### Distance to the site's neighbours and change in volume per atom of antimony-doped crystals

This table gives calculated values of distance to the site's neighbours and change in volume per atom for 11 antimony-doped crystals. The calculations were done with r2SCAN in VASP.

| crystal | crystal structure | defect | mean distance to neighbours (Å) | change in volume (%) |
|---|---|---|---|---|
| Si3GeSnC3 | P3m1 | Sb-doped, cell of 32 atoms | 2.660 | 0.2 |
| Al4CdP4Se | R3m | Sb-doped, cell of 40 atoms | 2.692 | 0.9 |
| NiPt4Mo2Si5 | Pm | Sb-doped, cell of 24 atoms | 2.704 | 2.4 |
| BeCdGe2As4 | I-4 | Sb-doped, cell of 40 atoms | 2.700 | 1.7 |
| Si4SnC5 | P3m1 | Sb-doped, cell of 40 atoms | 2.108 | 2.4 |
| CuSn | NiAs type | Sb-doped, cell of 32 atoms | 2.690 | 0.2 |
| Si3Ge2Sn | P3m1 | Sb-doped, cell of 24 atoms | 2.608 | 0.2 |
| LiAsF6 | R-3 | Sb-doped, cell of 32 atoms | 1.890 | 3.1 |
| PdS | P4_2/m | Sb-doped, cell of 32 atoms | 2.551 | 2.2 |
| Cs2TaCl6 | Fm-3m | Sb-doped, cell of 36 atoms | 2.659 | 2.3 |
| YHSe | P-6m2 | Sb-doped, cell of 24 atoms | 3.020 | 2.5 |

Knowing the distance to the site's neighbours of a crystal in this table tells us little about its change in volume per atom. The distance to the site's neighbours ranges from 1.890 Å for Sb-doped LiAsF6 up to 3.020 Å for Sb-doped YHSe. Compare Sb-doped Si3GeSnC3 with Sb-doped Cs2TaCl6. Their distance to the site's neighbours is almost identical, at 2.660 Å and 2.659 Å, yet the change in volume per atom is 0.2 % for Sb-doped Si3GeSnC3 and 2.3 % for Sb-doped Cs2TaCl6.